## Calculated density of states near the Fermi level and change in volume per atom of chlorine-doped crystals that contain sulfur

Below are 9 chlorine-doped crystals that contain sulfur with their density of states near the Fermi level and change in volume per atom. The values come from PBE+D3(BJ) calculations run in GPAW.

```
crystal   crystal structure                      defect  DOS within 0.4 eV of the Fermi level (states/eV per atom)  change in volume (%)
TaS2              CdI2 type  Cl-doped, cell of 27 atoms                                                        0.3                  1.25
Ta3NbS8                Pmm2  Cl-doped, cell of 24 atoms                                                        0.6                  1.03
TaWSe2S2               P3m1  Cl-doped, cell of 24 atoms                                                        0.3                  0.35
TaWSe3S                P3m1  Cl-doped, cell of 24 atoms                                                        0.3                  0.34
VWS4                  P-6m2  Cl-doped, cell of 24 atoms                                                        0.3                  0.09
NbMoSe3S               P3m1  Cl-doped, cell of 36 atoms                                                        0.3                  0.03
NbSeS                 P-3m1  Cl-doped, cell of 24 atoms                                                        0.6                 -0.08
NbMoSeS3               P3m1  Cl-doped, cell of 24 atoms                                                        0.3                 -0.48
NbWSe2S2              P-6m2  Cl-doped, cell of 24 atoms                                                        0.5                 -0.65
```

Knowing the change in volume per atom of a crystal here says little about its density of states near the Fermi level. At one end of the change in volume per atom column stands Cl-doped TaS2 with 1.25 %. At the other end stands Cl-doped NbWSe2S2 with -0.65 %. Splitting the table helps here. The 4 crystals that contain tantalum have a mean change in volume per atom of 0.74 %, the others one of -0.22 %.